A comparison of volume per atom and isotopically pure lattice thermal conductivity at 300 K across crystals that contain oxygen

Calculations with PBEsol, performed in the unnamed code, provide the volume per atom and isotopically pure lattice thermal conductivity at 300 K of the 11 crystals that contain oxygen gathered in the following table.

```
crystal  structure  volume per atom (Å³)  lattice thermal conductivity at 300 K, single isotopes (W/(m K))
Al2O3       Cmc2_1                13.264                                                                26
Ta2O5         Pbam                17.408                                                                 3
Ga2O3         C2/m                10.560                                                                16
ScPO4     I4_1/amd                10.439                                                                16
Al2O3         C2/m                 9.425                                                                35
NaIO3         P6_3                16.311                                                                 1
LiIO3         P6_3                12.904                                                                 2
Al2O3         R-3c                 8.562                                                                34
HfO2        Pca2_1                11.020                                                                11
Ta2O5         Cmmm                13.770                                                                13
CO2       P4_12_12                 7.531                                                                45
```

A higher isotopically pure lattice thermal conductivity at 300 K generally goes along with a smaller volume per atom in this set. Among the departures from this tendency is Al2O3 (Cmc2_1). Its isotopically pure lattice thermal conductivity at 300 K of 26 W/(m K) exceeds the 11 W/(m K) of HfO2, whereas its volume per atom (13.264 Å³) is larger than the 11.020 Å³ found for HfO2. For the 3 entries that contain aluminium, the mean isotopically pure lattice thermal conductivity at 300 K comes to 32 W/(m K). The other entries average 13 W/(m K). The highest isotopically pure lattice thermal conductivity at 300 K in the table belongs to CO2 (45 W/(m K)), and the lowest to NaIO3 (1 W/(m K)).